This entry records calculated mean nearest-neighbour distance and surface energy for 6 films with (100) faces. All values were obtained with Tersoff as implemented in LAMMPS 22 Jul 2025.

<table>
<tr><th>crystal</th><th>crystal structure</th><th>film</th><th>mean nearest-neighbour distance (Å)</th><th>surface energy (J/m²)</th></tr>
<tr><td>SiO2(100)</td><td>P4_12_12</td><td>10.2 Å</td><td>1.63</td><td>2.0</td></tr>
<tr><td>Si2C(100)</td><td>Imm2</td><td>8.0 Å</td><td>1.93</td><td>1.6</td></tr>
<tr><td>SiC(100)</td><td>Pmma</td><td>4.5 Å</td><td>1.75</td><td>1.6</td></tr>
<tr><td>Si3C(100)</td><td>Fmm2</td><td>6.8 Å</td><td>1.89</td><td>1.6</td></tr>
<tr><td>Si5C(100)</td><td>Imm2</td><td>7.1 Å</td><td>2.00</td><td>1.2</td></tr>
<tr><td>Si9C(100)</td><td>Imm2</td><td>7.3 Å</td><td>2.12</td><td>1.2</td></tr>
</table>

A larger mean nearest-neighbour distance generally goes together with a lower surface energy in this table.